# Calculated distance to the site's neighbours and change in volume per atom of point defects in crystals that contain aluminium

The table below lists the distance to the site's neighbours and change in volume per atom of 9 point defects in crystals that contain aluminium. All values were calculated with PET-OMat-S in UPET 0.3.1.

```
crystal	crystal structure	defect	mean distance to neighbours (Å)	change in volume (%)
Al3NiCuPt	R3m	25% Pb	2.7763	3.684
Al2Ni3Ag3	Pmm2	25% Cd	2.7518	2.897
MgZnAl4S8	F-43m	Ge-doped, cell of 28 atoms	2.5346	1.183
Al2Mo	Cmmm	Cd-doped, cell of 54 atoms	2.8291	0.800
SrAl2InSb	P3m1	25% Sn	2.7757	0.116
Al4Ga3AsP6	R3m	Ge-doped, cell of 42 atoms	2.3870	-0.038
Al2CS	R3m	7.14% Ge	1.9943	-0.157
Y3Al2InN6	P31m	5.56% O	2.2129	-0.187
AlN	rock salt	O-doped, cell of 32 atoms	2.0850	-0.641
```

As a rough rule in this set, the larger the change in volume per atom, the larger the distance to the site's neighbours, with some pairs breaking the pattern. There are exceptions, Al2Ni3Ag3 with 25% Cd among them. Its change in volume per atom (2.897 %) is larger than that of Cd-doped Al2Mo (0.800 %), while its distance to the site's neighbours (2.7518 Å) is smaller than that of Cd-doped Al2Mo (2.8291 Å). The largest change in volume per atom in the table belongs to Al3NiCuPt with 25% Pb, at 3.684 %. At the other end, O-doped AlN has the smallest change in volume per atom, at −0.641 %.